**Substitution energy and distance to the site's neighbours for a set of point defects in crystals that contain silicon**

Calculations with PET-OMat-S in UPET 0.3.1 gave the substitution energy and distance to the site's neighbours of 18 point defects in crystals that contain silicon, which are collected in this table.

```
crystal	crystal structure	defect	substitution energy (eV)	mean distance to neighbours (Å)
CdSiO3	R32	Li-doped, cell of 40 atoms	-2.21	1.9046
Si3C	Imm2	P-doped, cell of 32 atoms	0.83	1.9493
LiSi2N3	Cmc2_1	Sb-doped, cell of 36 atoms	5.75	1.9829
SiC	zinc blende	Sn-doped, cell of 32 atoms	2.81	2.1148
Si3GeC4	P3m1	As-doped, cell of 32 atoms	3.03	2.2035
CoNi3Si8	Pmmm	Cu-doped, cell of 24 atoms	1.69	2.3983
CoPdSi	P-62m	As-doped, cell of 27 atoms	0.77	2.4196
NiSi	Pmmn	Ge-doped, cell of 32 atoms	0.64	2.4273
Si4Ge	R-3m	As-doped, cell of 30 atoms	0.30	2.4435
Si	R-3	Ge-doped, cell of 32 atoms	0.21	2.4570
Si3Ge4Sn	P-43m	Al-doped, cell of 32 atoms	-0.12	2.4613
SiGe	R3m	As-doped, cell of 30 atoms	0.30	2.4648
SiGe5	P3m1	Al-doped, cell of 24 atoms	0.17	2.4796
CdAg2SiS4	Pmn2_1	Sb-doped, cell of 32 atoms	2.31	2.5046
ZnCu2SiTe4	I-42m	Sn-doped, cell of 32 atoms	-0.27	2.8060
SiSeS	–	Bi-doped, sheet, cell of 36 atoms	2.18	2.8604
CeCo2Si2	I4/mmm	Ba-doped, cell of 25 atoms	2.73	3.1766
BaCaSi4	P2/m	Rb-doped, cell of 24 atoms	1.43	3.2705
```

No crystal in the table had a distance to the site's neighbours above that of Rb-doped BaCaSi4, which was 3.2705 Å, or below that of Li-doped CdSiO3, which was 1.9046 Å. In this set of crystals, the distance to the site's neighbours gave no clear indication of the substitution energy. The 3 crystals that contain carbon had a mean distance to the site's neighbours of 2.0892 Å, the others one of 2.5371 Å.

All defects were taken as neutral, with energies referred to atoms exchanged with the pure elements.